## Change in volume per atom, maximum gap near the Fermi level and distance to the site's neighbours of point defects in crystals that contain arsenic

The table below holds change in volume per atom, maximum gap near the Fermi level and distance to the site's neighbours for 11 point defects in crystals that contain arsenic. All values were calculated with r2SCAN using VASP.

| crystal | crystal structure | defect | change in volume (%) | max. gap near the Fermi level (eV) | mean distance to neighbours (Å) |
|---|---|---|---|---|---|
| CsCd4As3 | P4/mmm | Sr-doped, cell of 32 atoms | −3.596 | 0.3 | 4.10 |
| In6AsN5 | R3 | 16.7% Ti | −2.147 | 0.7 | 1.97 |
| PbAs2O6 | P-31m | Ti-doped, cell of 27 atoms | −1.457 | 2.4 | 1.96 |
| Al4BSbAs4 | Cm | 12.5% Zn | −0.792 | 0.4 | 2.44 |
| Li2Mg2BiAs | P-4m2 | 25% Sn | −0.724 | 0.5 | 2.83 |
| Al2In2Sb3As | Pmm2 | 12.5% Ti | −0.537 | 0.4 | 2.73 |
| Ga6SbAs5 | R3 | 10% Si | −0.439 | 0.3 | 2.40 |
| Sr4As2O | I4/mmm | Te-doped, cell of 35 atoms | 0.930 | 1.6 | 3.49 |
| Al3In2Sb2As3 | R3m | Te-doped, cell of 30 atoms | 0.977 | 0.6 | 2.83 |
| Al2Ga2As3P | P-4m2 | Se-doped, cell of 32 atoms | 0.988 | 1.4 | 2.55 |
| AlBAs2 | Cm | Ge-doped, cell of 32 atoms | 3.099 | 0.2 | 2.47 |

In this set, distance to the site's neighbours does not follow maximum gap near the Fermi level in any clear way. The largest maximum gap near the Fermi level belongs to Ti-doped PbAs2O6 (2.4 eV) and the smallest to Ge-doped AlBAs2 (0.2 eV).